## Crystals of space group R32, with calculated band gaps

The data cover 9 crystals of space group R32. Their band gaps were computed in VASP 6.6.1 at the AM05 level. These calculations start from structures relaxed with PBEsol. The mean atomic mass is not a result of the calculations. It follows from the formula. Whether all of these crystals can be produced is not settled by these calculations. Some are known only as computed structures.

\begin{tabular}{lrr}
\hline
crystal & band gap (eV) & mean atomic mass (u) \\
\hline
Pd6Te5Se & 0.00 & 113.0 \\
Pd6TeSe5 & 0.00 & 96.7 \\
LaFe2PbO6 & 0.00 & 55.4 \\
LaAl2PbO6 & 0.00 & 49.6 \\
KLiBi2O6 & 0.26 & 56.0 \\
KLiTa2O6 & 2.54 & 50.4 \\
SrSc2ZrO6 & 3.15 & 36.5 \\
AlGaO3 & 4.15 & 28.9 \\
LaYAl2O6 & 4.57 & 37.8 \\
\hline
\end{tabular}

As a rule, a larger band gap comes with a lower mean atomic mass. The trend is clear but not strict. Against the trend, the mean atomic mass of KLiBi2O6 is higher than that of LaAl2PbO6, at 56.0 u against 49.6 u. This holds although the band gap of KLiBi2O6 is larger, at 0.26 eV against 0.00 eV. Among the crystals, 3 contain aluminium. Their mean band gap is 2.91 eV, against 0.99 eV for the rest.